## Band gap and ionisation energy for films that contain potassium

Each row is one of 9 films that contain potassium. The columns hold band gap and ionisation energy. The values come from LDA calculations run in CP2K 2026.2. The input structures had been relaxed with PBEsol.

```json
[
  {"crystal": "K3Na2Cl5(010)", "crystal structure": "Immm", "film": "9.1 Å", "band gap (eV)": 4.776, "ionisation energy (eV)": 6.52},
  {"crystal": "KBrF6(11-20)", "crystal structure": "R-3", "film": "11.3 Å", "band gap (eV)": 3.638, "ionisation energy (eV)": 9.02},
  {"crystal": "KTi2AlO6(110)", "crystal structure": "Amm2", "film": "6.4 Å", "band gap (eV)": 0.486, "ionisation energy (eV)": 4.08},
  {"crystal": "KLaTiO4(100)", "crystal structure": "P4/nmm", "film": "5.7 Å", "band gap (eV)": 2.276, "ionisation energy (eV)": 4.56},
  {"crystal": "KF(110)", "crystal structure": "rock salt", "film": "3.8 Å", "band gap (eV)": 5.010, "ionisation energy (eV)": 6.15},
  {"crystal": "KTiPBr(11-20)", "crystal structure": "R3m", "film": "3.8 Å", "band gap (eV)": 0.152, "ionisation energy (eV)": 3.23},
  {"crystal": "K2MnF4(001)", "crystal structure": "I4/mmm", "film": "6.6 Å", "band gap (eV)": 0.967, "ionisation energy (eV)": 2.31},
  {"crystal": "KTlCl2(10-10)", "crystal structure": "P-3m1", "film": "7.5 Å", "band gap (eV)": 3.531, "ionisation energy (eV)": 6.34},
  {"crystal": "KAlTe2(101)", "crystal structure": "I4/mcm", "film": "10.7 Å", "band gap (eV)": 1.779, "ionisation energy (eV)": 4.91}
]
```

- The ionisation energy ranges from 2.31 eV for K2MnF4(001) to 9.02 eV for KBrF6(11-20).
- A higher ionisation energy tends to go with a larger band gap.
- Compare KBrF6(11-20) with KF(110). The ionisation energy of KBrF6(11-20), 9.02 eV, is higher than the 6.15 eV of KF(110). The band gap of KBrF6(11-20), 3.638 eV, is smaller than the 5.010 eV of KF(110). This goes against the tendency.
- The mean ionisation energy is 3.96 eV for the 3 crystals that contain titanium. For the remaining crystals it is 5.88 eV.